The maximum atomic orbital moment and maximum atomic spin moment of point defects in crystals that contain oxygen

For 21 point defects in crystals that contain oxygen we tabulate the maximum atomic orbital moment and maximum atomic spin moment. These are computed results, obtained with PBEsol+SOC using VASP. Before these calculations, the structures were relaxed using HSE06, which is not the method used for the values here.

| crystal | crystal structure | defect | max. orbital moment of an atom (μB) | max. spin moment of an atom (μB) |
|---|---|---|---|---|
| YGaO3 | P6_3cm | P-doped, cell of 30 atoms | 0.001 | 0.24 |
| CaMoO4 | I4_1/a | P-doped, cell of 24 atoms | 0.003 | 0.29 |
| Li2O | Pnma | P-doped, cell of 48 atoms | 0.000 | 0.30 |
| MgAl2O4 | Cmcm | P-doped, cell of 70 atoms | 0.002 | 0.34 |
| SnO2 | P4_2/mnm | As-doped, cell of 24 atoms | 0.006 | 0.35 |
| SrTiO3 | I4/mcm | Si-doped, cell of 40 atoms | 0.001 | 0.45 |
| Li3NbO4 | I-43m | N-doped, cell of 32 atoms | 0.001 | 0.46 |
| ZnSiO3 | R3m | 4.76% N | 0.000 | 0.49 |
| LaVO4 | P2_1/c | Hf-doped, cell of 24 atoms | 0.002 | 0.50 |
| ScVO4 | I4_1/a | In-doped, cell of 24 atoms | 0.001 | 0.51 |
| Sr3GeO5 | P-43m | Ge vacancy, cell of 35 atoms | 0.002 | 0.53 |
| V2O5 | C2/c | 10% N | 0.001 | 0.56 |
| BaMoO4 | I4_1/a | Ti-doped, cell of 24 atoms | 0.003 | 0.56 |
| SiO2 | P3_221 | Ir-doped, cell of 27 atoms | 0.443 | 0.63 |
| YTaO4 | C2/c | Mo-doped, cell of 24 atoms | 0.037 | 0.74 |
| Al4Bi2O9 | Pbam | Ti-doped, cell of 30 atoms | 0.043 | 0.75 |
| In2O3 | R-3c | 25% Cu | 0.082 | 0.88 |
| Sr2SnO4 | Cmce | V-doped, cell of 28 atoms | 0.050 | 0.92 |
| Ni2SiO4 | spinel | Pt-doped, cell of 28 atoms | 0.147 | 1.55 |
| TiO2 | P4_2/mnm | Cr-doped, cell of 24 atoms | 0.075 | 1.89 |
| Ta2O5 | Pmmn | 25% Mn | 0.027 | 1.95 |

There is a tendency, rather than a strict rule, for a larger maximum atomic orbital moment to accompany a larger maximum atomic spin moment. Compare As-doped SnO2 with V2O5 with 10% N. The maximum atomic orbital moment is 0.006 μB for As-doped SnO2 and 0.001 μB for V2O5 with 10% N, so As-doped SnO2 has the larger maximum atomic orbital moment, but its maximum atomic spin moment is smaller: 0.35 μB against 0.56 μB. Of the crystals in the table, 3 contain silicon. Their maximum atomic orbital moment averages 0.197 μB, against 0.019 μB for the others.